For 10 crystals of space group P6/mmm, volume per atom, density of states near the Fermi level and density were computed at the rev-vdW-DF2 level with CP2K, as listed below. Unlike the other columns, mean atomic mass follows directly from the formula.

```
crystal  volume per atom (Å³)  DOS within 0.2 eV of the Fermi level (states/eV per atom)  density (g/cm³)  mean atomic mass (u)
TaB2                    9.114                                                       0.34             12.3                 67.52
BaPb5                  34.702                                                       0.49              9.4                195.55
SrAg5                  21.872                                                       0.41              7.9                104.50
MoB2                    8.834                                                       0.50              7.4                 39.19
LuB2                   10.999                                                       0.29              9.9                 65.53
LaAg2                  24.674                                                       0.91              8.0                118.22
BaGa2                  29.022                                                       0.66              5.3                 92.26
Ta                     18.343                                                       1.05             16.4                180.95
ZrB2                   10.301                                                       0.10              6.1                 37.61
SrZn5                  18.711                                                       0.35              6.1                 69.09
```

BaPb5 has the largest volume per atom in the table, 34.702 Å³, and MoB2 the smallest, 8.834 Å³. A higher mean atomic mass tends to go with a larger volume per atom in this set. The trend breaks for Ta and BaGa2. Although the mean atomic mass of Ta is higher, at 180.95 u against 92.26 u, its volume per atom of 18.343 Å³ is smaller than the 29.022 Å³ of BaGa2. Mean volume per atom: 9.812 Å³ for the 4 entries that contain boron, 24.554 Å³ for the rest.